## Calculated elastic constant C13 and Poisson's ratio for crystals of space group P-3m1 that contain bismuth

Entries: 7 crystals of space group P-3m1 that contain bismuth. Columns: elastic constant C13 and Poisson's ratio, as calculated with PET-OMat-S in UPET.

```
crystal     C13 (GPa)  Poisson's ratio
NaLi2LaBi2       17.3           0.1889
SrMg2Bi2         18.1           0.2342
BaMg2Bi2         19.6           0.2562
CaMg2Bi2         19.8           0.2543
Nb2BiAsS4        43.6           0.3529
Cu2AuBi3         48.7           0.3822
Ni2Bi3           52.3           0.4266
```

The elastic constant C13 and the Poisson's ratio tend to rise together, with some exceptions. CaMg2Bi2 and BaMg2Bi2 run against this: CaMg2Bi2 has the higher elastic constant C13 (19.8 GPa against 19.6 GPa), yet its Poisson's ratio is lower, 0.2543 against 0.2562. The Poisson's ratio is highest for Ni2Bi3 and lowest for NaLi2LaBi2, at 0.4266 and 0.1889.